# Crystals of space group P2_1/c, with volume per atom and density

Calculated volume per atom and density are tabulated for 18 crystals of space group P2_1/c. Calculations were done with PET-MAD-S 1.6+D3(BJ) in UPET. Mean atomic masses are taken from the formulas, not from the calculations.

| crystal | volume per atom (Å³) | density (g/cm³) | mean atomic mass (u) |
|---|---|---|---|
| H11C19 | 10.4 | 1.272 | 8 |
| H4CSN2 | 11.4 | 1.386 | 10 |
| H10C14SNO | 9.9 | 1.488 | 9 |
| C5F4 | 12.1 | 2.083 | 15 |
| P2S3 | 22.6 | 2.327 | 32 |
| RbBS3 | 22.7 | 2.819 | 38 |
| HgH6C2 | 10.6 | 4.001 | 26 |
| LiAgF4 | 12.7 | 4.171 | 32 |
| RbInBr4 | 33.9 | 4.250 | 87 |
| InI3 | 42.9 | 4.799 | 124 |
| AuCl3 | 25.6 | 4.927 | 76 |
| CoP2 | 12.8 | 5.235 | 40 |
| CuAgF4 | 12.5 | 5.473 | 41 |
| ZrO2 | 11.7 | 5.833 | 41 |
| LaAs2 | 25.0 | 6.398 | 96 |
| HfSiO4 | 9.9 | 7.583 | 45 |
| PdPtTe4 | 24.5 | 9.186 | 135 |
| HfO2 | 11.5 | 10.142 | 70 |

A tendency is seen: as the mean atomic mass rises, the volume per atom mostly rises with it. The trend is not followed by HfSiO4 and C5F4. The mean atomic mass of HfSiO4 is higher (45 u, against 15 u for C5F4), while the volume per atom of HfSiO4, at 9.9 Å³, is smaller than the 12.1 Å³ of C5F4.